# Calculated effective electron mass and effective hole mass of crystals of two elements

For 17 crystals of two elements, effective electron mass and effective hole mass were calculated with HSE06+D3 using VASP. The results are given below.

```
crystal           electron mass (mₑ)  hole mass (mₑ)
PbO (Pbcm)                       0.4             4.3
InS (R-3m)                       0.2             0.4
TiS3 (P2_1/m)                    0.7             0.6
Bi2Te3 (R3m)                     0.1             0.2
CO2 (Pnma)                       0.7             4.0
SnS2 (CdI2 type)                 0.4             0.5
BaO (rock salt)                  0.5             0.9
SiS2 (CdI2 type)                 0.4             0.5
Bi2Te3 (R-3m)                    0.1             0.2
GaS (R-3m)                       0.5             0.5
CO2 (Pbcn)                       0.7             3.5
SnSe2 (P6_3mc)                   0.3             0.4
CS14 (R-3m)                      0.7             2.9
SnF4 (C2/c)                      0.4             1.7
SO2 (Aea2)                       2.8             2.1
MoS2 (P6_3/mmc)                  0.6             0.7
GeI3 (R-3)                       1.5             1.4
```

A larger effective hole mass mostly goes with a larger effective electron mass in this table. PbO and TiS3 do not follow this tendency. PbO has the larger effective hole mass (4.3 mₑ against 0.6 mₑ), but its effective electron mass is smaller (0.4 mₑ against 0.7 mₑ).